**A data brief on crystals of space group R-3m: elastic constant C13 and elastic constant C11**

We calculated the elastic constant C13 and elastic constant C11 of 10 crystals of space group R-3m with MACE-MPA-0+D3(BJ), using MACE. The results are summarized in the table.

<table>
<tr><th>crystal</th><th>C13 (GPa)</th><th>C11 (GPa)</th></tr>
<tr><td>Y2AlGa2N5</td><td>102.83</td><td>324.06</td></tr>
<tr><td>AlGaAu2O4</td><td>92.07</td><td>247.22</td></tr>
<tr><td>Sc2Se3</td><td>5.68</td><td>101.06</td></tr>
<tr><td>Zr4BiSb3O14</td><td>121.29</td><td>263.09</td></tr>
<tr><td>Sc4GaN5</td><td>99.83</td><td>433.65</td></tr>
<tr><td>Mg4Zn3O7</td><td>95.46</td><td>306.57</td></tr>
<tr><td>MgHgO2</td><td>48.35</td><td>142.44</td></tr>
<tr><td>Zr5SiN8</td><td>122.59</td><td>317.61</td></tr>
<tr><td>Bi3SbSe6</td><td>26.33</td><td>71.61</td></tr>
<tr><td>Li7Ag2N3</td><td>18.24</td><td>133.47</td></tr>
</table>

Among these crystals, Zr5SiN8 has the highest elastic constant C13 (122.59 GPa) and Sc2Se3 the lowest (5.68 GPa). Crystals with a higher elastic constant C13 tend to have a higher elastic constant C11 as well. The trend does not hold for Zr4BiSb3O14 and Sc4GaN5. Although Zr4BiSb3O14 has a higher elastic constant C13 (121.29 GPa versus 99.83 GPa), its elastic constant C11 is lower, at 263.09 GPa compared with 433.65 GPa.